**Crystals that contain gallium: calculated densities of states near the Fermi level**

For 13 crystals that contain gallium, the densities of states near the Fermi level given in the table were obtained from r2SCAN calculations performed with VASP. Prior to these calculations, all structures were relaxed with PBE. The column of mean atomic masses is derived from the formulas and is not a result of the calculations.

```
crystal             DOS within 0.2 eV of the Fermi level (states/eV per atom)  mean atomic mass (u)
GaIn2Te3 (Immm)                                                          0.41                113.69
GaPb (I-4m2)                                                             0.55                138.46
AlGa2Sb2N (I-4m2)                                                        0.28                 70.66
GaInBi2 (R-3m)                                                           0.59                150.63
Ga2In3Sb4As (R3m)                                                        0.06                104.59
AlGaNi2 (P4/mmm)                                                         0.41                 53.52
TiGaCoNi (P4mm)                                                          0.42                 58.80
Ga3Sb2As4P (R3m)                                                         0.21                 78.34
Ga2InBi3 (I-4m2)                                                         0.09                146.87
La2Ga4Pd3Ir (P4mm)                                                       0.79                106.82
Ga2InSbN4 (P-42m)                                                        0.15                 54.01
AlGa2P3 (P-3m1)                                                          0.46                 43.23
GaFe2N3 (Imm2)                                                           0.46                 37.24
```

The data do not reveal a clear dependence of the density of states near the Fermi level on the mean atomic mass. The 4 crystals that contain antimony have a mean density of states near the Fermi level of 0.17 states/eV per atom, while the remaining ones average 0.46 states/eV per atom. The highest density of states near the Fermi level in the table is found for La2Ga4Pd3Ir, at 0.79 states/eV per atom, and the lowest for Ga2In3Sb4As, at 0.06 states/eV per atom.